Calculated formation energy, volume per atom, elastic constant C33 and minimum optical phonon frequency of crystals of space group P4mm

Calculated formation energy, volume per atom, elastic constant C33 and minimum optical phonon frequency are tabulated for 13 crystals of space group P4mm. Calculations were done with PET-OMat-S in UPET 0.3.1.

```
crystal      formation energy (eV/atom)  volume per atom (Å³)  C33 (GPa)  min. optical phonon at Γ (cm⁻¹)
Al3PtRhRu                        -0.949                  13.9        340                            87.88
Ni2Pt2SiGe                       -0.514                  13.4        324                            85.26
Rb2Mg2BiSb                       -0.508                  36.0         25                            55.18
Cr2WMoN2                         -0.243                  10.7        533                           120.35
CaV2C2                           -0.166                  16.1        118                            52.66
CaAl2Si2                         -0.139                  23.9         71                            94.29
TiCoCuAg                         -0.052                  14.2        129                           120.78
MnFe3Co2Pd2                      -0.049                  12.9        223                            77.40
TaNbW2                           -0.049                  17.1        318                           111.89
Cd3CoAgPd3                       -0.030                  17.1        120                            70.94
NbCo2Mo                           0.063                  13.9        283                           143.75
CoNi2Cu4Pt                        0.075                  11.9        183                            83.57
Cd3CoAgRu3                        0.342                  16.5        139                            71.43
```

The highest elastic constant C33 is found for Cr2WMoN2 (533 GPa), the lowest for Rb2Mg2BiSb (25 GPa). A larger volume per atom mostly goes with a lower elastic constant C33 here.

The trend is not followed by Al3PtRhRu and CoNi2Cu4Pt. The volume per atom of Al3PtRhRu is larger (13.9 Å³, against 11.9 Å³ for CoNi2Cu4Pt), while the elastic constant C33 of Al3PtRhRu, at 340 GPa, is higher than the 183 GPa of CoNi2Cu4Pt. The tendency is also broken by TaNbW2 and TiCoCuAg. The volume per atom of TaNbW2 is larger than that of TiCoCuAg (17.1 Å³ compared with 14.2 Å³), yet TaNbW2 shows a higher elastic constant C33 (318 GPa compared with 129 GPa).